I ran PBEsol calculations in GPAW for 13 crystals that contain gallium, and the table gives the density, mean nearest-neighbour distance and formation energy that came out of them.

<table>
<tr><th>crystal</th><th>structure</th><th>density (g/cm³)</th><th>mean nearest-neighbour distance (Å)</th><th>formation energy (eV/atom)</th></tr>
<tr><td>Ga5CuSe8</td><td>F-43m</td><td>5.76</td><td>2.460</td><td>−0.46</td></tr>
<tr><td>Ga3Ir4Si</td><td>Im-3m</td><td>15.25</td><td>2.611</td><td>−0.38</td></tr>
<tr><td>BaLi2Ga2</td><td>I4/mmm</td><td>4.12</td><td>2.764</td><td>−0.29</td></tr>
<tr><td>Ga3InAs4</td><td>Cc</td><td>5.35</td><td>2.478</td><td>−0.26</td></tr>
<tr><td>AlGaIn2SbAs3</td><td>Pm</td><td>5.20</td><td>2.544</td><td>−0.21</td></tr>
<tr><td>Ga5InSb3As3</td><td>Cm</td><td>5.49</td><td>2.528</td><td>−0.17</td></tr>
<tr><td>GaInSb2</td><td>F-43m</td><td>5.66</td><td>2.701</td><td>−0.09</td></tr>
<tr><td>Ga2BiAs</td><td>P-4m2</td><td>6.48</td><td>2.563</td><td>−0.08</td></tr>
<tr><td>Al2Ga2BiSb3</td><td>Pmm2</td><td>5.40</td><td>2.665</td><td>−0.07</td></tr>
<tr><td>TaGa2Ni</td><td>I4/mmm</td><td>10.86</td><td>2.692</td><td>−0.02</td></tr>
<tr><td>Zn4AlGa7</td><td>Amm2</td><td>6.02</td><td>2.584</td><td>0.01</td></tr>
<tr><td>Al2Ga5Ge</td><td>P3m1</td><td>4.49</td><td>2.559</td><td>0.18</td></tr>
<tr><td>AlGaBSb3</td><td>P3m1</td><td>5.22</td><td>2.459</td><td>0.19</td></tr>
</table>

The largest mean nearest-neighbour distance in the table belongs to BaLi2Ga2, at 2.764 Å, and the smallest to AlGaBSb3, at 2.459 Å. The mean nearest-neighbour distance and the density do not appear to be related in any clear way here. In mean nearest-neighbour distance, GaInSb2 and TaGa2Ni are nearly twins (2.701 Å and 2.692 Å). In density they are not, with 5.66 g/cm³ for GaInSb2 and 10.86 g/cm³ for TaGa2Ni.